**Values of band gap and formation energy across crystals of space group I-4m2 that contain selenium**

Using Quantum ESPRESSO at the PBE level, we calculated the band gap and formation energy of 11 crystals of space group I-4m2 that contain selenium. The table summarizes the results. Mean atomic masses follow from the composition and are not outputs of the calculations.

```json
[
  {"crystal": "Cd3Hg2Te4Se", "band gap (eV)": 0.0, "formation energy (eV/atom)": -0.366, "mean atomic mass (u)": 133},
  {"crystal": "CdHgTeSe", "band gap (eV)": 0.0, "formation energy (eV/atom)": -0.331, "mean atomic mass (u)": 130},
  {"crystal": "Hg5Se3S2", "band gap (eV)": 0.0, "formation energy (eV/atom)": -0.167, "mean atomic mass (u)": 130},
  {"crystal": "GeSb2Se4", "band gap (eV)": 0.0, "formation energy (eV/atom)": -0.155, "mean atomic mass (u)": 90},
  {"crystal": "Cd5TeSe4", "band gap (eV)": 0.4, "formation energy (eV/atom)": -0.592, "mean atomic mass (u)": 101},
  {"crystal": "Cd5TeSe2S2", "band gap (eV)": 0.4, "formation energy (eV/atom)": -0.579, "mean atomic mass (u)": 91},
  {"crystal": "Cd5Te3Se2", "band gap (eV)": 0.4, "formation energy (eV/atom)": -0.504, "mean atomic mass (u)": 110},
  {"crystal": "CdPb4Se5", "band gap (eV)": 0.8, "formation energy (eV/atom)": -0.419, "mean atomic mass (u)": 134},
  {"crystal": "Zn5TeSe2S2", "band gap (eV)": 1.0, "formation energy (eV/atom)": -0.670, "mean atomic mass (u)": 68},
  {"crystal": "MgCd2Se3", "band gap (eV)": 1.1, "formation energy (eV/atom)": -0.826, "mean atomic mass (u)": 81},
  {"crystal": "Mg5Te2SeS2", "band gap (eV)": 1.9, "formation energy (eV/atom)": -1.141, "mean atomic mass (u)": 52}
]
```

A higher formation energy mostly goes with a smaller band gap. CdPb4Se5 departs from this trend: its formation energy of −0.419 eV/atom exceeds the −0.592 eV/atom of Cd5TeSe4, yet its band gap of 0.8 eV is larger than the 0.4 eV of Cd5TeSe4.